For 17 crystals that contain titanium we calculated the minimum direct gaps with r2SCAN, running VASP, and the results are summarised below. The crystal structures had been relaxed beforehand with PBE. The mean atomic mass is not a calculated result but follows from the formula.

\begin{tabular}{lrr}
\hline
crystal & minimum direct gap (eV) & mean atomic mass (u) \\
\hline
Zr2HfTiO8 (P-42m) & 3.828 & 44.7 \\
TiO2 (rutile) & 2.157 & 26.6 \\
TiBi2S6 (Fdd2) & 1.357 & 73.1 \\
LaTiTaO6 (P312) & 3.968 & 51.5 \\
LaTiNO2 (Pmma) & 1.138 & 46.6 \\
Li2TiWO6 (R3) & 3.339 & 34.2 \\
TiO2 (Pnma) & 3.611 & 26.6 \\
BaSrTi2O6 (I4mm) & 2.228 & 41.7 \\
CaTiO3 (I4/mcm) & 2.654 & 27.2 \\
PbTiO3 (cubic perovskite) & 1.975 & 60.6 \\
Hf3TiO8 (P-4m2) & 2.650 & 59.3 \\
Ca2ZrTiO6 (P4/mmm) & 2.405 & 31.5 \\
Ba2ZrTiO6 (Fm-3m) & 2.705 & 51.0 \\
Sr2TiPbO6 (I4/m) & 1.918 & 52.6 \\
Hf2TiSiO8 (Cmm2) & 2.492 & 46.7 \\
SrCaTi2O6 (Fm-3m) & 2.215 & 31.9 \\
Ba3HfTi2O9 (Cmmm) & 2.566 & 55.3 \\
\hline
\end{tabular}

The minimum direct gap ranges from 1.138 eV for LaTiNO2 to 3.968 eV for LaTiTaO6. Knowing the mean atomic mass of a crystal here says little about its minimum direct gap. LaTiNO2 and Hf2TiSiO8 are close in mean atomic mass, 46.6 u against 46.7 u, but not in minimum direct gap, 1.138 eV against 2.492 eV.